For 8 crystals of space group I-4 we calculated the degree of spin polarisation near the Fermi level, maximum atomic spin moment and density with PBEsol in VASP. The values are set out in the following table.

| crystal | degree of spin polarisation (%) | max. spin moment of an atom (μB) | density (g/cm³) |
|---|---|---|---|
| SrCaHfRuO6 | 96 | 1.4 | 6.78 |
| TlFeAg2S4 | 11 | 3.0 | 5.66 |
| SrCaHfIrO6 | 48 | 0.5 | 7.93 |
| NiCu2SnS4 | 13 | 0.3 | 4.88 |
| VBeAg2Se4 | 100 | 1.1 | 5.58 |
| MnGaCu2Se4 | 100 | 3.8 | 5.53 |
| Li4VO4 | 100 | 0.9 | 2.13 |
| VZnCu2S4 | 100 | 1.1 | 4.30 |

No clear trend links density with maximum atomic spin moment across these crystals. TlFeAg2S4 and VBeAg2Se4 have nearly the same density (5.66 g/cm³ and 5.58 g/cm³) but clearly different maximum atomic spin moments (3.0 μB and 1.1 μB). The largest maximum atomic spin moment belongs to MnGaCu2Se4 (3.8 μB) and the smallest to NiCu2SnS4 (0.3 μB).